Crystals of space group R-3m: calculated minimum optical phonon frequency and Debye temperature

Below are 9 crystals of space group R-3m with their minimum optical phonon frequency and Debye temperature, as calculated using MACE 0.3.16 with MACE-MPA-0.

| crystal | min. optical phonon at Γ (cm⁻¹) | elastic Debye temperature (K) |
|---|---|---|
| ScSb5O12 | -169 | 337.9 |
| BaPbO2 | -137 | 133.7 |
| SnPb4Te3S2 | -60 | 178.4 |
| Ni3PtSi8 | 27 | 344.9 |
| Zr2W3N5 | 52 | 308.9 |
| LiGa4Fe6 | 67 | 374.1 |
| NbCrN2 | 70 | 524.4 |
| Al4NiRhMo2 | 90 | 385.6 |
| ZrVN2 | 95 | 581.6 |

Of all entries, ZrVN2 has the highest minimum optical phonon frequency at 95 cm⁻¹, while ScSb5O12 has the lowest at -169 cm⁻¹. Crystals with a higher minimum optical phonon frequency mostly have a higher Debye temperature as well, though not in every case.

Compare SnPb4Te3S2 with ScSb5O12. The minimum optical phonon frequency of SnPb4Te3S2 is higher (-60 cm⁻¹ against -169 cm⁻¹), yet its Debye temperature (178.4 K) is lower than that of ScSb5O12 (337.9 K). Splitting the table, the 3 crystals that contain nitrogen average 72 cm⁻¹ in minimum optical phonon frequency, while the remaining ones average -30 cm⁻¹. Reading the table: phonon frequencies listed as negative are imaginary frequencies. Where one appears, the structure is not stable in this form.